# Maximum gap near the Fermi level and maximum atomic spin moment for point defects in crystals that contain scandium

This memo covers 11 point defects in crystals that contain scandium. Their maximum gap near the Fermi level and maximum atomic spin moment were calculated with VASP using PBEsol, and the results are tabulated below.

| crystal | crystal structure | defect | max. gap near the Fermi level (eV) | max. spin moment of an atom (μB) |
|---|---|---|---|---|
| ScN | zinc blende | 3.7% Mg | 2.338 | 0.1 |
| ScAl3O6 | R3 | Ca-doped, cell of 40 atoms | 4.869 | 0.1 |
| ScAl2N3 | P6_3mc | Hg-doped, cell of 36 atoms | 2.596 | 0.2 |
| ScInN2 | P2/m | In vacancy (site 1 of 2), cell of 23 atoms | 1.504 | 0.2 |
| ScGa2InO6 | P-3m1 | Zn-doped, cell of 30 atoms | 1.974 | 0.2 |
| ScAl2GaN4 | Pm | Si-doped, cell of 32 atoms | 2.552 | 0.2 |
| ScAlIn2N4 | C2/m | N interstitial, cell of 33 atoms | 0.871 | 0.2 |
| LuScSi2O7 | C2 | Cl-doped, cell of 33 atoms | 3.902 | 0.3 |
| ScAl2Ga3N6 | Cm | 8.33% C | 1.798 | 0.3 |
| YScNb2O8 | P2 | Nb interstitial, cell of 25 atoms | 1.916 | 0.3 |
| Sc2AlGaO6 | R3 | Ti-doped, cell of 40 atoms | 3.846 | 0.8 |

Comparing maximum atomic spin moment with maximum gap near the Fermi level across the table shows no obvious pattern. The maximum gap near the Fermi level ranges from 0.871 eV for the N interstitial in ScAlIn2N4 to 4.869 eV for Ca-doped ScAl3O6. The 3 crystals that contain indium have a mean maximum gap near the Fermi level of 1.450 eV, against 2.977 eV for the remainder.